# Crystals that contain nickel: calculated maximum zone-centre phonon frequency without LO shift, volume per atom and minimum optical phonon frequency

In the table, calculated values of the maximum zone-centre phonon frequency without LO shift, volume per atom and minimum optical phonon frequency are given for 14 crystals that contain nickel. The calculations were performed with UPET at the PET-MAD-S 1.6 level. The mean atomic mass was determined from the formula of each crystal, not from the calculations.

| crystal | structure | mean atomic mass (u) | max. phonon at Γ, no LO shift (cm⁻¹) | volume per atom (Å³) | min. optical phonon at Γ (cm⁻¹) |
|---|---|---|---|---|---|
| LaYNi2Se6 | P4/mmm | 81.90 | 284 | 20.9 | -94 |
| HfNiSn | half-Heusler | 118.63 | 230 | 18.6 | 169 |
| HfTiNi2Sn2 | Pmn2_1 | 96.86 | 261 | 17.9 | 78 |
| LaNi2Si2 | I4/mmm | 62.49 | 332 | 16.2 | 132 |
| Ni3Sn2P2 | R-3m | 67.92 | 404 | 15.6 | -27 |
| LuNi2Si2 | I4/mmm | 69.71 | 393 | 14.2 | 124 |
| ZrNi2 | cubic Laves | 69.54 | 311 | 13.8 | 101 |
| CoNiAs2 | P-3m1 | 66.87 | 309 | 13.7 | 124 |
| TiNi | P2_1/m | 53.28 | 256 | 13.6 | 149 |
| CoNiSi4 | P4/mmm | 38.33 | 402 | 12.6 | 196 |
| AlNiCu2 | F-43m | 53.19 | 317 | 11.6 | 174 |
| NiSi | Pmmn | 43.39 | 425 | 11.3 | 181 |
| NiCu | P4/mmm | 61.12 | 290 | 10.8 | 211 |
| Co2NiPbO4 | P2/m | 55.97 | 671 | 10.8 | -34 |

Averaged over the 3 crystals that contain tin, the volume per atom is 17.4 Å³. For the remaining crystals, the average is 13.6 Å³. Crystals with a larger volume per atom tend to have a higher mean atomic mass as well. A departure from this tendency is seen for CoNiSi4 and NiCu. Although the volume per atom of CoNiSi4 (12.6 Å³) is larger than that of NiCu (10.8 Å³), its mean atomic mass is lower, at 38.33 u against 61.12 u. For the tabulated phonon frequencies, a negative sign marks an imaginary value. A structure that shows one or more such values is not stable in its present form.